Calculated surface energy and mean nearest-neighbour distance for films that contain oxygen

The table below lists the surface energy and mean nearest-neighbour distance of 9 films that contain oxygen, which I calculated with SevenNet-l3i5+D3(BJ) in SevenNet 0.13.0.

```
crystal,crystal structure,film,surface energy (J/m²),mean nearest-neighbour distance (Å)
ZrHfO4(010),P2_1/m,7.2 Å,1.3,2.032
Al2O3(0001),R-3c,13.0 Å,2.0,1.816
Sr2Ca2BiSbO(100),I4mm,11.9 Å,0.9,2.770
Hf2N2O(101),I4/mmm,11.2 Å,1.1,2.007
MgTi2O5(001),Cmcm,9.9 Å,1.4,1.849
LiTaO3(11-20),R3c,5.1 Å,1.3,1.880
YAlO3(11-20),R-3c,5.3 Å,1.5,1.921
KSbO3(10-11),R-3,18.2 Å,0.9,2.113
ScAlO3(001),C2/m,5.8 Å,1.6,1.809
```

- I see a tendency for the surface energy to run against the mean nearest-neighbour distance: where the mean nearest-neighbour distance is larger, the surface energy is mostly lower.
- One exception is ZrHfO4(010): its mean nearest-neighbour distance is larger than that of Hf2N2O(101) (2.032 Å against 2.007 Å), yet its surface energy is higher (1.3 J/m² against 1.1 J/m²).
- The mean nearest-neighbour distance ranges from 1.809 Å for ScAlO3(001) to 2.770 Å for Sr2Ca2BiSbO(100).